**Crystals that contain rubidium compared by band gaps**

This table covers 18 crystals that contain rubidium. Its columns give the band gaps, computed with PBE0@PBE using GPAW. The atoms were not relaxed in these runs. That step had been done before, with PBE. The mean atomic mass is the exception among the columns. It follows from the formula alone.

```
crystal                     band gap (eV)  mean atomic mass (u)
RbHO (Cmcm)                          5.35                  34.2
Rb2TeI6 (Fm-3m)                      2.59                 117.8
RbAuC2N2 (R-3)                       5.07                  55.7
Rb2TeF6 (Fm-3m)                      6.14                  45.8
Rb2SnPbI6 (P4/mmm)                   2.01                 125.8
RbKBr2 (P4/mmm)                      5.77                  71.1
RbAuSe (Cmcm)                        3.32                 120.5
CsRbMg2Cl6 (P-6m2)                   7.08                  48.0
CsRb2KI2Br2 (I-4m2)                  5.52                  94.6
Cs3Rb3Br2O2 (Fmmm)                   2.40                  84.7
Rb2SnO2 (P2_12_12_1)                 3.78                  64.3
RbPbBr3 (cubic perovskite)           2.94                 106.5
Cs2Rb3KBr6 (Cmmm)                    5.86                  86.7
RbBr (rock salt)                     6.07                  82.7
Rb2BrCl (P4/mmm)                     5.99                  71.6
Rb2SrPbBr6 (P2_1/c)                  4.07                  94.5
RbLuO2 (R-3m)                        6.02                  73.1
RbAgIBr (R3m)                        3.99                 100.0
```

CsRbMg2Cl6 has the largest band gap here, 7.08 eV. Rb2SnPbI6 has the smallest, 2.01 eV. The mean atomic mass and the band gap tend to go opposite ways. A higher mean atomic mass usually comes with a smaller band gap. There can be exceptions. Compare Cs2Rb3KBr6 with Rb2SnO2. The mean atomic mass is 86.7 u for Cs2Rb3KBr6 and 64.3 u for Rb2SnO2. The band gap is 5.86 eV for Cs2Rb3KBr6 and 3.78 eV for Rb2SnO2. So here the trend breaks, since the band gap of Cs2Rb3KBr6 is larger. Take the 3 crystals that contain lead as one group. Their band gap averages 3.01 eV. Everything else averages 5.00 eV.

We should keep in mind that not all of these crystals may be makeable. Calculations of this kind cannot show that. Some exist only on paper.